## Computed band gap and density across crystals of space group Cmc2_1 that contain tellurium

Below are 6 crystals of space group Cmc2_1 that contain tellurium with their band gap and density. Each value was computed in VASP at the PBE level.

| crystal | band gap (eV) | density (g/cm³) |
|---|---|---|
| Ge2Sb2Te | 0.0 | 5.43 |
| In2Te2O | 1.2 | 4.95 |
| BeCd2Te3 | 1.3 | 5.51 |
| Be2CdTe3 | 1.9 | 5.36 |
| Be3Te2S | 2.5 | 4.42 |
| Be3TeSe2 | 2.9 | 4.53 |

The band gap spans from 0.0 eV for Ge2Sb2Te to 2.9 eV for Be3TeSe2. In most cases, where the density is higher, the band gap is smaller. Compare BeCd2Te3 and Ge2Sb2Te. BeCd2Te3 has the higher density, 5.51 g/cm³ against 5.43 g/cm³. Its band gap, 1.3 eV, is still larger than the 0.0 eV of Ge2Sb2Te. PBE usually gives volumes slightly larger than measured ones. Densities therefore come out slightly too low.